### Sulfur vacancies in crystals that contain sulfur: defect formation energy and outward shift of the neighbours

Below are calculated values of the defect formation energy and outward shift of the neighbours for 12 sulfur vacancies in crystals that contain sulfur. The method throughout was PET-MAD-S 1.6, run in UPET 0.3.1.

```
crystal    crystal structure                                                      defect  defect formation energy (eV)  mean outward shift of neighbours (Å)
Rb2Li2SeS             P2_1/m                                 S vacancy, cell of 23 atoms                          5.52                                 0.224
YTlS2                   R-3m                                 S vacancy, cell of 27 atoms                          4.68                                 0.210
LiTa2S4                    –            S vacancy (6-fold site), sheet, cell of 27 atoms                          4.39                                 0.100
HfTeS                      –                          S vacancy, sheet, cell of 35 atoms                          3.97                                 0.427
Mg3CdTeS3               P3m1         S vacancy (next to 3 Cd and 1 Mg), cell of 31 atoms                          3.68                                -0.172
ReMoTe2S2               Imm2         S vacancy (next to 1 Mo and 2 Re), cell of 23 atoms                          3.47                                -0.014
Zr2HfS6                    –  S vacancy (next to 1 Hf and 2 Zr), sheet, cell of 26 atoms                          2.82                                 0.346
Pb2SeS                  R-3m                                 S vacancy, cell of 27 atoms                          2.79                                -0.057
Pb2TeS                  R-3m                                 S vacancy, cell of 27 atoms                          2.47                                -0.013
PbS                rock salt                                 S vacancy, cell of 31 atoms                          1.55                                -0.103
Hf2S                P6_3/mmc                                 S vacancy, cell of 23 atoms                          1.13                                -0.084
As2S3                      –            S vacancy (site 1 of 6), sheet, cell of 19 atoms                          0.71                                -0.366
```

Taken across the table, the crystals with the larger outward shift of the neighbours mostly show the higher defect formation energy too. The S vacancy in Pb2TeS goes against this: its outward shift of the neighbours is larger than that of the S vacancy in Mg3CdTeS3 (-0.013 Å against -0.172 Å), yet its defect formation energy is lower (2.47 eV against 3.68 eV). The same happens with the S vacancy in Zr2HfS6 and the S vacancy in LiTa2S4. With 0.346 Å for the S vacancy in Zr2HfS6 against 0.100 Å for the S vacancy in LiTa2S4, the S vacancy in Zr2HfS6 has the larger outward shift of the neighbours, and still its defect formation energy (2.82 eV) is lower than that of the S vacancy in LiTa2S4 (4.39 eV). The 3 crystals that contain hafnium have a mean outward shift of the neighbours of 0.230 Å, against -0.021 Å for the others.